### Table of substitution energy and change in volume per atom for gallium-doped crystals

The table lists substitution energy and change in volume per atom for 14 gallium-doped crystals, all calculated with PBEsol in the unnamed plane-wave code.

| crystal | crystal structure | defect | substitution energy (eV) | change in volume (%) |
|---|---|---|---|---|
| TiSiO4 | C2 | Ga-doped, cell of 36 atoms | 5.664 | 0.8 |
| CoSi2 | fluorite | Ga-doped, cell of 24 atoms | 2.505 | 3.4 |
| Mg2TiGeO6 | R3 | Ga-doped, cell of 40 atoms | 1.914 | 0.6 |
| CoSbS | Pmn2_1 | Ga-doped, cell of 24 atoms | 1.446 | 3.9 |
| Zn3CdSe4 | P-43m | Ga-doped, cell of 32 atoms | 1.001 | 0.2 |
| Si2GeSnC2 | Imm2 | Ga-doped, cell of 30 atoms | 0.570 | 0.5 |
| CuAu5Sn6 | C2/m | Ga-doped, cell of 36 atoms | 0.377 | 0.5 |
| Cd4TeS3 | R-3m | Ga-doped, cell of 32 atoms | 0.238 | -0.7 |
| Ir5Sn7 | I4mm | Ga-doped, cell of 36 atoms | 0.143 | -0.8 |
| Cd2AsBr | P3m1 | Ga-doped, cell of 36 atoms | 0.034 | 0.1 |
| InAs | wurtzite | Ga-doped, cell of 36 atoms | -0.122 | -1.1 |
| BaNiO2 | Cmcm | Ga-doped, cell of 32 atoms | -0.255 | 0.7 |
| HgS | zinc blende | Ga-doped, cell of 54 atoms | -0.911 | -0.4 |
| IrO2 | Pa-3 | Ga-doped, cell of 24 atoms | -2.165 | -0.4 |

Of all entries, Ga-doped TiSiO4 comes out with the highest substitution energy (5.664 eV) and Ga-doped IrO2 with the lowest substitution energy (-2.165 eV). There is a general tendency for a larger change in volume per atom to come with a higher substitution energy. An exception is Ga-doped BaNiO2 against Ga-doped Zn3CdSe4. Its change in volume per atom is larger (0.7 % against 0.2 %), yet its substitution energy is lower (-0.255 eV against 1.001 eV). Among the 3 crystals that contain silicon, the mean substitution energy comes to 2.913 eV, while the others have a mean of 0.155 eV.

Neutral defects throughout, and the energies assume atoms are exchanged with the pure elements.